For 6 films with (11-20) faces, the minimum direct gap and ionisation energy were calculated with PBE+D3(BJ) in GPAW 26.7.0 and collected in the table below. The crystal structures had been relaxed with PBEsol before these calculations.

\begin{tabular}{lrrrr}
\hline
crystal & crystal structure & film & minimum direct gap (eV) & ionisation energy (eV) \\
\hline
AgInTe2(11-20) & R3m & 9.2 Å & 0.7 & 4.9 \\
In2SbAs(11-20) & R3m & 8.9 Å & 0.8 & 4.6 \\
GaInAsN(11-20) & P3m1 & 7.5 Å & 0.6 & 5.0 \\
GaAlN2(11-20) & P3m1 & 9.4 Å & 2.4 & 5.8 \\
LiInTe2(11-20) & P3m1 & 6.8 Å & 1.3 & 5.4 \\
MgZnSe2(11-20) & R3m & 8.2 Å & 2.3 & 6.0 \\
\hline
\end{tabular}

The ionisation energy was highest for MgZnSe2(11-20) and lowest for In2SbAs(11-20), with values of 6.0 eV and 4.6 eV. In most pairs of crystals, the one with the larger minimum direct gap also had the higher ionisation energy. An example that did not follow was In2SbAs(11-20) against GaInAsN(11-20). The minimum direct gap was 0.8 eV for In2SbAs(11-20) and 0.6 eV for GaInAsN(11-20), yet the ionisation energy of In2SbAs(11-20) (4.6 eV) was lower than that of GaInAsN(11-20) (5.0 eV).